The 12 crystals that contain scandium in the table are listed with their effective hole mass and band gap. These were obtained from calculations with LDA in GPAW 26.7.0.

| crystal | hole mass (mₑ) | band gap (eV) |
|---|---|---|
| LiScO2 (P4_12_12) | 4.3 | 4.33 |
| Sc2Si2O7 (Fd-3m) | 1.4 | 3.86 |
| Ca2ScTaO6 (Fm-3m) | 1.2 | 3.12 |
| ScAlBi2O6 (R3) | 1.7 | 2.95 |
| ScAl2BiO6 (I-42m) | 0.9 | 2.66 |
| Sc2GaInO6 (P-3m1) | 0.7 | 2.33 |
| LiScBr4 (Cmmm) | 1.2 | 1.92 |
| Ca2ScTaO6 (P4/mmm) | 0.7 | 1.89 |
| ScInN2 (R-3m) | 0.4 | 1.81 |
| ScTaSn2O6 (Fm-3m) | 0.4 | 1.79 |
| ScInN2 (Pmmn) | 0.5 | 1.70 |
| ScCuS2 (P3m1) | 0.4 | 0.69 |

A larger band gap generally goes with a larger effective hole mass. Compare ScInN2 (R-3m) with ScInN2 (Pmmn): the band gap is 1.81 eV and 1.70 eV, so ScInN2 (R-3m) has the larger band gap. The effective hole mass of ScInN2 (R-3m) (0.4 mₑ) is nevertheless smaller than that of ScInN2 (Pmmn) (0.5 mₑ).